**Mean nearest-neighbour distance, density and lattice parameter c of crystals of space group P6/mmm that contain indium**

The table lists mean nearest-neighbour distance, density and lattice parameter c for 10 crystals of space group P6/mmm that contain indium, calculated with MACE-MPA-0 in MACE 0.3.16.

```
crystal	mean nearest-neighbour distance (Å)	density (g/cm³)	c (Å)
In2Ni3Sn	2.635	8.30	4.44
In2Ni3Au	2.627	9.69	4.36
In2Ni3Sb	2.639	8.33	4.43
KIn9Co2	2.833	6.70	4.33
InNi	2.651	8.17	4.37
InCu2	2.617	8.68	2.86
KIn9Ni2	2.851	6.62	4.34
In	3.070	6.80	3.07
In2Ni3Ag	2.636	8.20	4.34
In2Tl	3.222	8.30	3.31
```

The largest mean nearest-neighbour distance in the table belongs to In2Tl (3.222 Å), the smallest to InCu2 (2.617 Å). Crystals with a higher density tend to have a smaller mean nearest-neighbour distance, though not in every case. A departure from this pattern is seen for In2Tl and KIn9Co2. Their densities are 8.30 g/cm³ and 6.70 g/cm³, so In2Tl has the higher density, but the mean nearest-neighbour distances are 3.222 Å and 2.833 Å, so the mean nearest-neighbour distance of In2Tl is larger.